### Films that contain zirconium, ionisation energy, electron affinity, minimum direct gap and mean nearest-neighbour distance from calculation

We report calculated ionisation energy, electron affinity, minimum direct gap and mean nearest-neighbour distance for 7 films that contain zirconium. Calculations used PBEsol in Quantum ESPRESSO 7.5.

```
crystal,crystal structure,film,ionisation energy (eV),electron affinity (eV),minimum direct gap (eV),mean nearest-neighbour distance (Å)
MgZr2O5(001),Cmcm,10.4 Å,5.4,1.6,3.9,1.968
ZrHfO4(100),I-4m2,6.0 Å,6.5,2.8,3.9,1.983
ZrTiO4(100),C2/m,6.1 Å,7.6,4.0,3.7,1.893
ZrO2(100),P4_2/nmc,7.2 Å,5.9,2.5,3.5,2.008
ZrNF(110),half-Heusler,9.1 Å,4.9,2.0,3.1,2.145
BaZrS3(100),Pnma,7.1 Å,6.1,4.5,1.6,2.551
ZrS2(010),P2_1/c,12.7 Å,4.1,3.4,1.0,2.468
```

The mean nearest-neighbour distance ranges from 1.893 Å for ZrTiO4(100) to 2.551 Å for BaZrS3(100). In most cases the mean nearest-neighbour distance is smaller where the minimum direct gap is larger. ZrHfO4(100) deviates from this trend: its minimum direct gap (3.9 eV) exceeds that of ZrTiO4(100) (3.7 eV), yet its mean nearest-neighbour distance (1.983 Å) is larger than that of ZrTiO4(100) (1.893 Å).